Longitudinal speed of sound, estimated Vickers hardness, transverse speed of sound and mean nearest-neighbour distance across crystals that contain phosphorus

10 crystals that contain phosphorus listed. Their longitudinal speed of sound, estimated Vickers hardness, transverse speed of sound and mean nearest-neighbour distance were calculated with MACE-MPA-0, run in MACE 0.3.16.

```json
[
  {"crystal": "In3As2P (C222)", "longitudinal speed of sound (km/s)": 4.2, "estimated Vickers hardness (GPa)": 4, "transverse speed of sound (km/s)": 2.14, "mean nearest-neighbour distance (Å)": 2.623},
  {"crystal": "GaInSbP (Pmm2)", "longitudinal speed of sound (km/s)": 4.1, "estimated Vickers hardness (GPa)": 4, "transverse speed of sound (km/s)": 2.18, "mean nearest-neighbour distance (Å)": 2.546},
  {"crystal": "Al6As3P2N (P3m1)", "longitudinal speed of sound (km/s)": 6.2, "estimated Vickers hardness (GPa)": 4, "transverse speed of sound (km/s)": 2.96, "mean nearest-neighbour distance (Å)": 2.298},
  {"crystal": "Ga4Sb2AsP (Pm)", "longitudinal speed of sound (km/s)": 4.3, "estimated Vickers hardness (GPa)": 4, "transverse speed of sound (km/s)": 2.42, "mean nearest-neighbour distance (Å)": 2.481},
  {"crystal": "AlIn2P2N (Pm)", "longitudinal speed of sound (km/s)": 5.1, "estimated Vickers hardness (GPa)": 5, "transverse speed of sound (km/s)": 2.60, "mean nearest-neighbour distance (Å)": 2.239},
  {"crystal": "AlGa3In2As3P3 (Cm)", "longitudinal speed of sound (km/s)": 5.0, "estimated Vickers hardness (GPa)": 5, "transverse speed of sound (km/s)": 2.71, "mean nearest-neighbour distance (Å)": 2.453},
  {"crystal": "Al3SbAsP (Imm2)", "longitudinal speed of sound (km/s)": 5.8, "estimated Vickers hardness (GPa)": 5, "transverse speed of sound (km/s)": 3.08, "mean nearest-neighbour distance (Å)": 2.469},
  {"crystal": "Al3BP3N (Amm2)", "longitudinal speed of sound (km/s)": 7.9, "estimated Vickers hardness (GPa)": 7, "transverse speed of sound (km/s)": 4.25, "mean nearest-neighbour distance (Å)": 1.978},
  {"crystal": "GaBPN (P3m1)", "longitudinal speed of sound (km/s)": 6.5, "estimated Vickers hardness (GPa)": 9, "transverse speed of sound (km/s)": 3.74, "mean nearest-neighbour distance (Å)": 1.801},
  {"crystal": "Al2Ga4PN5 (P3m1)", "longitudinal speed of sound (km/s)": 6.9, "estimated Vickers hardness (GPa)": 11, "transverse speed of sound (km/s)": 3.86, "mean nearest-neighbour distance (Å)": 1.966}
]
```

Where the longitudinal speed of sound is higher, the transverse speed of sound is mostly higher as well. In3As2P is an exception with respect to GaInSbP. Its longitudinal speed of sound is higher (4.2 km/s against 4.1 km/s), but its transverse speed of sound is lower (2.14 km/s against 2.18 km/s). Of these crystals, 4 contain indium. Their transverse speeds of sound average 2.41 km/s, against 3.38 km/s for the others. The transverse speed of sound of Al3BP3N is the highest here, 4.25 km/s. That of In3As2P is the lowest, 2.14 km/s.